## Gap between filled and empty levels, outward shift of the neighbours and maximum shift of a host atom of point defects in crystals that contain titanium

The table lists gap between filled and empty levels, outward shift of the neighbours and maximum shift of a host atom for 10 point defects in crystals that contain titanium. All values were calculated with PBEsol in VASP.

| crystal | crystal structure | defect | gap between filled and empty levels (eV) | mean outward shift of neighbours (Å) | max. shift of a host atom (Å) |
|---|---|---|---|---|---|
| TiCdAsP | R3m | Ti vacancy, +1% biaxial strain in the (0001) plane, cell of 31 atoms | 0.000 | -0.6 | 1.985 |
| TiSiC2 | P6_3mc | Ti vacancy, cell of 31 atoms | 0.347 | 0.5 | 1.409 |
| TiSi2O6 | C222 | Si vacancy, cell of 35 atoms | 2.631 | -0.3 | 1.210 |
| CaTi2PbO6 | Pmm2 | Ti vacancy, cell of 29 atoms | 1.075 | 0.3 | 1.187 |
| Ti3SnSe8 | – | Se vacancy (next to 3 Ti), sheet, cell of 35 atoms | 0.000 | 0.5 | 0.474 |
| TiS2 | Fd-3m | S vacancy, cell of 23 atoms | 0.000 | 0.3 | 0.345 |
| TiSi4C5 | Cm | C-on-Si antisite (site 4 of 4), cell of 30 atoms | 1.225 | -0.2 | 0.260 |
| Mg2Ti3O8 | P6_3mc | Mg vacancy (6-fold site), cell of 25 atoms | 0.000 | 0.1 | 0.170 |
| NaTi2BiO6 | R3 | Na vacancy, cell of 39 atoms | 0.108 | 0.1 | 0.133 |
| HfTiO4 | I-4m2 | Ti-on-Hf antisite, −1.6% biaxial strain in the (001) plane, cell of 30 atoms | 2.396 | -0.1 | 0.093 |

In this set, the maximum shift of a host atom does not follow the gap between filled and empty levels in any clear way. The maximum shift of a host atom spans from 0.093 Å for the Ti-on-Hf antisite in HfTiO4 to 1.985 Å for the Ti vacancy in TiCdAsP.